## Calculated mean nearest-neighbour distance and density for crystals of space group P4/mmm

Using GPAW with PBEsol, the mean nearest-neighbour distance and density were calculated for 14 crystals of space group P4/mmm. The table shows the results. The mean atomic mass follows from the chemical formula alone and did not need any calculation.

```
crystal	mean atomic mass (u)	mean nearest-neighbour distance (Å)	density (g/cm³)
Mg6AgAu	56.33	2.97	4.896
Cd2TeS	96.12	2.86	6.819
Al4Ni3Ag	48.98	2.52	6.358
AgBiTe2	143.01	3.05	8.335
LaZnPt2	148.61	2.80	13.241
BaPbBi2	190.62	3.57	9.745
YAl7N8	24.36	1.98	4.333
KTi2BiO6	43.98	2.10	6.198
Sc5InN6	35.30	2.22	5.152
GeSnTeSe	99.48	2.95	6.266
Ga2TeS	74.78	2.76	5.861
TiVFe2	52.62	2.48	7.283
Na4SeS	33.83	2.86	2.306
Al5NiW2	70.16	2.65	8.141
```

At the top of the range of mean nearest-neighbour distance is BaPbBi2 with 3.57 Å. At the bottom is YAl7N8 with 1.98 Å. A higher mean atomic mass mostly goes with a larger mean nearest-neighbour distance in this table.

The tendency does not hold for LaZnPt2 and Mg6AgAu: LaZnPt2 has the higher mean atomic mass, 148.61 u against 56.33 u, but a smaller mean nearest-neighbour distance, 2.80 Å against 2.97 Å. Another case to look at is TiVFe2 compared with Na4SeS. Although TiVFe2 has the higher mean atomic mass of the two, at 52.62 u against 33.83 u, its mean nearest-neighbour distance is smaller: 2.48 Å for TiVFe2, 2.86 Å for Na4SeS.